Volume per atom, maximum atomic spin moment and formation energy in a set of crystals that contain niobium

This section reports calculated volume per atom, maximum atomic spin moment and formation energy for 9 crystals that contain niobium. All values come from PBEsol calculations carried out in the unnamed plane-wave code.

| crystal | structure | volume per atom (Å³) | max. spin moment of an atom (μB) | formation energy (eV/atom) |
|---|---|---|---|---|
| Li4Ti3Nb | Im-3m | 15.13 | 0.15 | 0.567 |
| NbCo2Cu | P3m1 | 12.60 | 1.69 | 0.228 |
| Ti6NbCu4Mo | Pmmm | 14.70 | 0.57 | -0.064 |
| Nb2VC | P6_3/mmc | 13.90 | 1.17 | -0.166 |
| Nb6Fe7 | R-3m | 13.49 | 1.24 | -0.170 |
| ErNbC2 | R-3m | 12.41 | 2.76 | -0.478 |
| NbCrWN3 | R32 | 9.66 | 1.27 | -0.770 |
| NbFeO4 | P2/c | 10.80 | 3.70 | -2.080 |
| LiNbMnO4 | P4_322 | 11.28 | 3.95 | -2.197 |

There is a general tendency for the formation energy to be higher where the volume per atom is larger, although the pattern is not strict. One departure from the trend involves Nb2VC and NbCo2Cu. The volume per atom is 13.90 Å³ for Nb2VC and 12.60 Å³ for NbCo2Cu, whereas the formation energy is -0.166 eV/atom and 0.228 eV/atom respectively, so the formation energy of Nb2VC is lower despite its larger volume per atom. Of the crystals listed, Li4Ti3Nb has the highest formation energy, at 0.567 eV/atom, and LiNbMnO4 the lowest formation energy, at -2.197 eV/atom.